**Calculated maximum atomic spin moment and density of states near the Fermi level for point defects in crystals that contain iron**

Below are the maximum atomic spin moment and density of states near the Fermi level of 10 point defects in crystals that contain iron. Every value was computed with LAK using VASP 6.6.1. The geometries used here come from an earlier relaxation with PBE.

| crystal | crystal structure | defect | max. spin moment of an atom (μB) | DOS within 0.4 eV of the Fermi level (states/eV per atom) |
|---|---|---|---|---|
| Mn2FeIr | Heusler | Ir-on-Fe antisite, cell of 32 atoms | 3.5 | 1.0 |
| FeSe | NiAs type | Bi-doped, cell of 32 atoms | 3.3 | 0.9 |
| Zr2FeCo3 | R-3m | 25% Na | 2.8 | 0.7 |
| FeNi3 | I4/mmm | Ni vacancy (site 2 of 2), cell of 31 atoms | 3.2 | 0.6 |
| Fe8CN | Fm-3m | 12.5% Ni | 3.1 | 0.6 |
| NaFeAs | P4/nmm | Na vacancy, cell of 23 atoms | 3.0 | 0.5 |
| Fe3Sn | P6_3/mmc | 25% Zn | 2.8 | 0.5 |
| FeCoMo4B4 | P4/m | 25% Ga | 2.8 | 0.5 |
| Fe4O3F5 | Amm2 | O vacancy (site 3 of 3), cell of 23 atoms | 3.9 | 0.3 |
| FeCo | CsCl type | 25% Ru | 3.2 | 0.2 |

The Ir-on-Fe antisite in Mn2FeIr has the highest density of states near the Fermi level in the table, at 1.0 states/eV per atom, while FeCo with 25% Ru has the lowest density of states near the Fermi level, at 0.2 states/eV per atom. We see no consistent pattern between the density of states near the Fermi level and the maximum atomic spin moment among these entries.